# Data on density and product of resistivity and mean free path for crystals that contain aluminium

This table contains calculated density and product of resistivity and mean free path for 11 crystals that contain aluminium. Method: r2SCAN. Program: unnamed code.

```
crystal	structure	density (g/cm³)	resistivity × mean free path (×10⁻¹⁶ Ω m²)
AlCuAg2	I-4m2	8.41	8.5
Nb2AlC	R3m	6.41	13.2
SrAl2Ga2	P-3m1	3.89	15.3
AlCuPt2	I-4m2	14.24	10.6
Al3CuPt	P3m1	7.32	16.8
Al2NiRh	Heusler	7.10	7.5
TiAlCoCu	P4mm	6.41	11.9
NbAl2Ru	I-4m2	6.80	14.2
LiAl3	Cu3Au type	2.28	8.3
Al3Mo	Cu3Au type	4.87	8.9
MgAlSi	P4/nmm	2.47	10.5
```

Between density and product of resistivity and mean free path there is no evident correlation here. Al2NiRh has the smallest product of resistivity and mean free path in the table, at 7.5 ×10⁻¹⁶ Ω m². The largest product of resistivity and mean free path, 16.8 ×10⁻¹⁶ Ω m², is found for Al3CuPt.